### Distance to the site's neighbours and change in volume per atom of point defects in crystals that contain sulfur

I calculated the distance to the site's neighbours and change in volume per atom of 10 point defects in crystals that contain sulfur with CHGNet 0.3.0. The program used was the chgnet package. The results are collected in the table.

```
crystal,crystal structure,defect,mean distance to neighbours (Å),change in volume (%)
FePS,P2_1/c,25% Si,2.322,1.87
MgZn5S6,P3m1,"P-doped, cell of 36 atoms",2.414,0.39
Mg8SeS7,P3m1,4.76% P,2.564,0.29
In2S3,R-3c,6.25% Y,2.760,1.18
ZnHgSeS,Pmm2,"12.5% Cl, +3% biaxial strain in the (001) plane",2.848,1.00
Cd3Se2S,P3m1,8.33% Br,2.943,1.00
BaS,rock salt,6.25% La,2.988,-1.82
BaCa2S3,P-3m1,"Br-doped, cell of 24 atoms",3.054,0.41
TlBiS2,R-3m,"12.5% P, +1.5% biaxial strain in the (0001) plane",3.059,-0.67
Ba2TeS,R-3m,"25% As, −0.75% biaxial strain in the (0001) plane",3.292,1.80
```

Among these crystals, the distance to the site's neighbours is largest for Ba2TeS with 25% As, with 3.292 Å. It is smallest for FePS with 25% Si, with 2.322 Å. Knowing the change in volume per atom of a crystal in this table does not help much to guess its distance to the site's neighbours. The 3 crystals that contain barium have a mean distance to the site's neighbours of 3.111 Å. The other crystals have a mean distance to the site's neighbours of 2.701 Å.